Results for crystals that contain bismuth: effective hole mass and band gap

Calculations with rev-vdW-DF2 in VASP have given us the effective hole mass and band gap of 8 crystals that contain bismuth, which are set out in the table below. Calculations of this kind do not show whether all of these crystals can actually be made, and some of them exist only on paper.

| crystal | hole mass (mₑ) | band gap (eV) |
|---|---|---|
| BiBrO (P4/nmm) | 1.06 | 2.120 |
| NbSn2BiO6 (R3) | 0.67 | 1.975 |
| Bi2S2O (P4/nmm) | 0.21 | 0.906 |
| Ca2Bi2Se5 (P-3m1) | 0.35 | 0.761 |
| ScGe2BiTe5 (P3m1) | 0.18 | 0.614 |
| ScSnBiTe4 (R3m) | 0.28 | 0.493 |
| Bi3Sb3Te3Se4S2 (P1) | 0.25 | 0.479 |
| Bi4Te3O3 (R3m) | 0.19 | 0.328 |

As the band gap becomes larger, the effective hole mass generally becomes larger as well, though a few crystals may depart from this pattern. This tendency does not hold everywhere. Bi2S2O has a larger band gap than ScSnBiTe4 (0.906 eV against 0.493 eV), yet its effective hole mass of 0.21 mₑ is smaller than the 0.28 mₑ of ScSnBiTe4.

The band gap ranges from 0.328 eV for Bi4Te3O3 up to 2.120 eV for BiBrO. The mean band gap of the 4 crystals that contain tellurium is 0.478 eV. The crystals that remain have a mean band gap of 1.441 eV.